The table below lists the outward shift of the neighbours and maximum gap near the Fermi level of 9 aluminium vacancies, calculated with PBE in VASP 6.6.1.

```
crystal,crystal structure,defect,mean outward shift of neighbours (Å),max. gap near the Fermi level (eV)
YAl3Ga2N6,Cm,"Al vacancy (site 3 of 3), cell of 35 atoms",0.300,1.47
AlGa3As3P,Amm2,"Al vacancy, cell of 31 atoms",-0.243,0.39
Al4SbAsP2,P-42m,"Al vacancy, cell of 31 atoms",-0.232,0.37
AlGa2As3,Cm,"Al vacancy (site 1 of 2), cell of 23 atoms",-0.119,0.28
Al4SbP3,R3m,"Al vacancy (site 4 of 4), cell of 31 atoms",-0.064,0.40
AlF3,R-3c,"Al vacancy, cell of 31 atoms",-0.038,7.19
AlInO3,R32,"Al vacancy, cell of 39 atoms",0.244,2.25
Al8AsP7,Pmm2,"Al vacancy (site 5 of 6), cell of 31 atoms",0.395,0.98
Al2GaInN4,I-4,"Al vacancy (site 1 of 2), cell of 31 atoms",0.243,0.66
```

In most cases, a crystal with a larger outward shift of the neighbours also has a larger maximum gap near the Fermi level, though this should be read as a tendency rather than a strict rule. The tendency does not hold for the Al vacancy in Al8AsP7 and the Al vacancy in AlF3. With a larger outward shift of the neighbours (0.395 Å against -0.038 Å), the Al vacancy in Al8AsP7 still has a smaller maximum gap near the Fermi level (0.98 eV against 7.19 eV). A further exception appears when we compare the Al vacancy in AlGa2As3 with the Al vacancy in AlGa3As3P. Although the Al vacancy in AlGa2As3 has a larger outward shift of the neighbours than the Al vacancy in AlGa3As3P, -0.119 Å as opposed to -0.243 Å, its maximum gap near the Fermi level is smaller, at 0.28 eV compared with 0.39 eV. Splitting the table into the 4 crystals that contain arsenic and those that do not, we find mean values of the maximum gap near the Fermi level of 0.51 eV and 2.39 eV respectively. The maximum gap near the Fermi level ranges from 0.28 eV for the Al vacancy in AlGa2As3 up to 7.19 eV for the Al vacancy in AlF3.